Minimum direct gap, ionisation energy and electron affinity across sheets that contain sulfur

What follows is a table of 15 sheets that contain sulfur. The minimum direct gap, ionisation energy and electron affinity in it were calculated at the PBE level with GPAW 26.7.0. The crystal structures were relaxed beforehand with PBE+D3(BJ), not with the method used for these values.

\begin{tabular}{lrrrr}
\hline
crystal & form & minimum direct gap (eV) & ionisation energy (eV) & electron affinity (eV) \\
\hline
Ga3InSe2S2 & 2 layers & 1.62 & 5.526 & 3.952 \\
Ga2SeS & 4 layers & 1.48 & 5.596 & 4.124 \\
WS2 & single layer & 1.92 & 5.692 & 3.772 \\
Cu2WS4 & 3 layers & 1.87 & 5.696 & 4.216 \\
ZrHf3Se4S4 & 2 layers & 0.50 & 5.704 & 5.200 \\
ZrSeS & parallel, Se over Se & 1.05 & 5.710 & 5.303 \\
Sb2S3 & single layer & 1.36 & 5.955 & 4.603 \\
GaS & 2 layers & 2.26 & 5.965 & 3.882 \\
HfTiS4 & single layer & 0.39 & 6.019 & 5.633 \\
PtS2 & parallel, S over S & 1.47 & 6.026 & 4.696 \\
TiSeS & single layer & 0.86 & 6.159 & 5.689 \\
ZrHf2S6 & 2 layers & 1.59 & 6.340 & 5.269 \\
ZrS2 & parallel, S over a deeper S & 1.50 & 6.346 & 5.452 \\
ZrHfS4 & 2 layers & 1.03 & 6.348 & 5.315 \\
HfSnS4 & 2 layers & 0.83 & 6.531 & 6.305 \\
\hline
\end{tabular}

- The highest ionisation energy in the table belongs to HfSnS4 (6.531 eV). The lowest belongs to Ga3InSe2S2 (5.526 eV).
- As a rough rule, crystals with a higher ionisation energy here also tend to have a larger electron affinity, though not in every case.
- For GaS and Cu2WS4, the ionisation energy is 5.965 eV and 5.696 eV, and the electron affinity is 3.882 eV and 4.216 eV. Here the crystal with the higher ionisation energy has the smaller electron affinity, against the tendency.
- Compare WS2 and ZrHf3Se4S4. Their ionisation energy is almost equal, 5.692 eV and 5.704 eV, while the electron affinity is 3.772 eV for WS2 and 5.200 eV for ZrHf3Se4S4.
- Among the 5 crystals that contain selenium, the mean ionisation energy is 5.739 eV. The remaining crystals give 6.092 eV.